Calculations with Quantum ESPRESSO at the PBEsol level supply the volume per atom and density of the 12 crystals of space group P4/mmm assembled in the table. The mean atomic mass given in the table is not a calculated result but follows directly from the chemical formula.

| crystal | volume per atom (Å³) | density (g/cm³) | mean atomic mass (u) |
|---|---|---|---|
| AlH2F | 10.474 | 1.902 | 12.00 |
| BaMgO2 | 16.652 | 4.827 | 48.41 |
| BaTi3O6 | 11.664 | 5.366 | 37.69 |
| ZnGa2SiO6 | 9.854 | 5.543 | 32.89 |
| Sr2VCrO6 | 10.995 | 5.651 | 37.42 |
| CuSnPF | 16.911 | 5.701 | 58.06 |
| BaSrMo2O6 | 12.616 | 6.750 | 51.28 |
| Y2ZnRh | 20.540 | 6.995 | 86.53 |
| TiAlMo2 | 15.371 | 7.204 | 66.69 |
| Al4Co2NiIr | 11.982 | 8.258 | 59.59 |
| NiCu9Pt2 | 11.881 | 11.889 | 85.06 |
| Al4CuIr5 | 13.221 | 14.225 | 113.26 |

ZnGa2SiO6 has the smallest volume per atom in the table, 9.854 Å³, whereas that of Y2ZnRh, 20.540 Å³, is the largest. In most of these crystals a higher mean atomic mass is matched by a larger volume per atom, although this holds as a tendency rather than a rule. A counterexample is provided by NiCu9Pt2, whose mean atomic mass is higher than that of BaMgO2 (85.06 u against 48.41 u) while its volume per atom is smaller (11.881 Å³ against 16.652 Å³). Y2ZnRh and NiCu9Pt2 have nearly the same mean atomic mass, 86.53 u and 85.06 u, but clearly different volumes per atom, 20.540 Å³ and 11.881 Å³. It should be kept in mind that such calculations cannot establish whether every one of these crystals can actually be made, and some are known only on paper.